# A survey of outward shift of the neighbours, maximum gap near the Fermi level and maximum shift of a host atom in point defects in crystals that contain zinc

For 9 point defects in crystals that contain zinc, the outward shift of the neighbours, maximum gap near the Fermi level and maximum shift of a host atom were calculated with PBEsol, using SIESTA. The results are collected in the table that follows.

```json
[
  {"crystal": "ZnBeSe2", "crystal structure": "P3m1", "defect": "Zn vacancy, cell of 35 atoms", "mean outward shift of neighbours (Å)": -0.2, "max. gap near the Fermi level (eV)": 2.276, "max. shift of a host atom (Å)": 0.3},
  {"crystal": "Zn3BeSeS3", "crystal structure": "R3m", "defect": "Zn-on-Be antisite, cell of 32 atoms", "mean outward shift of neighbours (Å)": 0.1, "max. gap near the Fermi level (eV)": 1.961, "max. shift of a host atom (Å)": 0.2},
  {"crystal": "MgZnSe2", "crystal structure": "R3m", "defect": "Mg-on-Zn antisite, cell of 28 atoms", "mean outward shift of neighbours (Å)": 0.1, "max. gap near the Fermi level (eV)": 1.876, "max. shift of a host atom (Å)": 0.1},
  {"crystal": "Zn3P2S8", "crystal structure": "P-4n2", "defect": "Zn vacancy (site 1 of 2), cell of 25 atoms", "mean outward shift of neighbours (Å)": 0.1, "max. gap near the Fermi level (eV)": 1.669, "max. shift of a host atom (Å)": 0.7},
  {"crystal": "MgZn3O4", "crystal structure": "Pm-3m", "defect": "Zn-on-Mg antisite, cell of 32 atoms", "mean outward shift of neighbours (Å)": 0.0, "max. gap near the Fermi level (eV)": 1.237, "max. shift of a host atom (Å)": 0.0},
  {"crystal": "Zn2Cd2SeS3", "crystal structure": "P3m1", "defect": "Cd vacancy (next to 1 S and 3 Se), cell of 31 atoms", "mean outward shift of neighbours (Å)": -0.3, "max. gap near the Fermi level (eV)": 1.202, "max. shift of a host atom (Å)": 0.4},
  {"crystal": "MgZn4O5", "crystal structure": "R3m", "defect": "Zn vacancy (site 2 of 4), cell of 29 atoms", "mean outward shift of neighbours (Å)": 0.2, "max. gap near the Fermi level (eV)": 1.133, "max. shift of a host atom (Å)": 0.2},
  {"crystal": "Zn5HgSe6", "crystal structure": "Pm", "defect": "Se vacancy (site 3 of 6), cell of 23 atoms", "mean outward shift of neighbours (Å)": -0.2, "max. gap near the Fermi level (eV)": 0.873, "max. shift of a host atom (Å)": 1.0},
  {"crystal": "ZnCdHgS3", "crystal structure": "P3m1", "defect": "Hg-on-Zn antisite, +2% biaxial strain in the (0001) plane, cell of 24 atoms", "mean outward shift of neighbours (Å)": 0.1, "max. gap near the Fermi level (eV)": 0.480, "max. shift of a host atom (Å)": 0.2}
]
```

The largest maximum gap near the Fermi level in the table belongs to the Zn vacancy in ZnBeSe2 (2.276 eV), the smallest to the Hg-on-Zn antisite in ZnCdHgS3 (0.480 eV). In this table, the maximum shift of a host atom and the maximum gap near the Fermi level show no clear relation to each other. Separating out the 5 crystals that contain selenium gives an average maximum gap near the Fermi level of 1.638 eV for this group and 1.130 eV for all others.